Table: distance to the site's neighbours and density of states near the Fermi level of point defects in crystals that contain carbon

Using VASP at the PBE level, we calculated the distance to the site's neighbours and density of states near the Fermi level of 12 point defects in crystals that contain carbon. The values are listed below.

| crystal | crystal structure | defect | mean distance to neighbours (Å) | DOS within 0.4 eV of the Fermi level (states/eV per atom) |
|---|---|---|---|---|
| Nb3AlC2 | P6_3/mmc | 25% Ga | 2.9903 | 0.31 |
| Hf2CN | C2 | S-doped, cell of 36 atoms | 2.4721 | 0.23 |
| LiBC5 | Amm2 | 16.7% Ni | 2.3926 | 0.08 |
| Si2GeC | P3m1 | 12.5% Ga | 2.3424 | 0.17 |
| HfC | rock salt | Zr-doped, cell of 32 atoms | 2.3378 | 0.14 |
| Ti4C3N | Pm-3m | F-doped, cell of 32 atoms | 2.3181 | 0.27 |
| B2TeC | – | 25% Sb, sheet | 2.3024 | 0.20 |
| Si4Ge3C | P-43m | In-doped, cell of 32 atoms | 2.2995 | 0.17 |
| Ti5Al2C3 | R-3m | 20% Nb | 2.2476 | 0.37 |
| ZrHfCN | P3m1 | 25% W | 2.2344 | 0.26 |
| Nb2CN | P3m1 | 5.56% Ta | 2.2132 | 0.40 |
| WC | WC type | 12.5% Mo | 2.2105 | 0.16 |

The density of states near the Fermi level and the distance to the site's neighbours do not appear to be related in any clear way for these crystals.